## Table of outward shift of the neighbours, maximum shift of a host atom, defect formation energy and density of states near the Fermi level for point defects in crystals that contain carbon

For 8 point defects in crystals that contain carbon, the table gives the outward shift of the neighbours, maximum shift of a host atom, defect formation energy and density of states near the Fermi level as calculated with PBE in the unnamed code.

| crystal | crystal structure | defect | mean outward shift of neighbours (Å) | max. shift of a host atom (Å) | defect formation energy (eV) | DOS within 0.4 eV of the Fermi level (states/eV per atom) |
|---|---|---|---|---|---|---|
| HfTi5W2C8 | C2/m | Ti vacancy (site 1 of 3), cell of 31 atoms | 0.053 | 0.09 | 6.77 | 0.29 |
| Ge3C | P2/m | C vacancy, cell of 31 atoms | 0.248 | 1.73 | 0.37 | 0.25 |
| Nb3CN2 | P-6m2 | C vacancy, cell of 23 atoms | 0.033 | 0.03 | 1.92 | 0.35 |
| ZrTa3C4 | P2_1/m | C vacancy (next to 3 Ta and 3 Zr), cell of 31 atoms | 0.073 | 0.09 | 0.87 | 0.32 |
| V3Al3C4O4 | Pm | V vacancy (next to 2 C and 3 O), cell of 27 atoms | 0.111 | 0.22 | 0.62 | 0.21 |
| Hf2CN | C2/m | C vacancy, cell of 31 atoms | 0.082 | 0.10 | 1.80 | 0.24 |
| Zr3Ta2C5 | R-3m | C vacancy (site 2 of 3), cell of 29 atoms | 0.120 | 0.16 | 0.55 | 0.26 |
| LaB5C | P4mm | C vacancy, cell of 55 atoms | −0.004 | 0.17 | 0.46 | 0.20 |

The defect formation energy ranges from 0.37 eV for the C vacancy in Ge3C to 6.77 eV for the Ti vacancy in HfTi5W2C8. A larger maximum shift of a host atom mostly goes with a lower defect formation energy. A counterexample is the Ti vacancy in HfTi5W2C8, whose maximum shift of a host atom of 0.09 Å is larger than the 0.03 Å of the C vacancy in Nb3CN2, while its defect formation energy, 6.77 eV, is higher than the 1.92 eV found for the C vacancy in Nb3CN2.